### Results for point defects in crystals that contain tin: distance to the site's neighbours and density of states near the Fermi level

The table lists distance to the site's neighbours and density of states near the Fermi level for 12 point defects in crystals that contain tin, calculated with PBEsol in Quantum ESPRESSO 7.5.

```
crystal     crystal structure                                              defect  mean distance to neighbours (Å)  DOS within 0.4 eV of the Fermi level (states/eV per atom)
Ti2Sn                P6_3/mmc                                              25% In                             2.92                                                        0.9
Zr4Ge3Sn                 P3m1  16.7% Sb, +2.4% biaxial strain in the (0001) plane                             2.92                                                        0.8
Pt2SnPb7                   Cm                                            14.3% Sb                             3.41                                                        0.5
HgPtSn           half-Heusler                          Ni-doped, cell of 24 atoms                             2.66                                                        0.4
CuAu2Sn3             P6_3/mcm                                            16.7% Ag                             2.78                                                        0.4
CuAg4AuSn4                 Pm                                              25% Pb                             3.12                                                        0.3
HfSnSe4                     –                                     16.7% In, sheet                             2.76                                                        0.3
SiSn                     R-3m                                              25% Al                             2.59                                                        0.3
SnC                      P3m1                                             16.7% N                             1.51                                                        0.2
GeSn                       Pm                                               25% P                             2.52                                                        0.2
Sn                   P6_3/mmc                                             3.12% P                             2.67                                                        0.2
Si5Sn                   P-3m1                                              2.5% P                             2.38                                                        0.1
```

A larger distance to the site's neighbours mostly goes with a higher density of states near the Fermi level. Exceptions exist, among them CuAg4AuSn4 with 25% Pb and Ni-doped HgPtSn. The distance to the site's neighbours of CuAg4AuSn4 with 25% Pb is larger (3.12 Å versus 2.66 Å), while its density of states near the Fermi level is lower (0.3 states/eV per atom versus 0.4 states/eV per atom). Pt2SnPb7 with 14.3% Sb and Ti2Sn with 25% In likewise go against the tendency. The distance to the site's neighbours of Pt2SnPb7 with 14.3% Sb is larger (3.41 Å against 2.92 Å), while its density of states near the Fermi level is lower (0.5 states/eV per atom against 0.9 states/eV per atom for Ti2Sn with 25% In).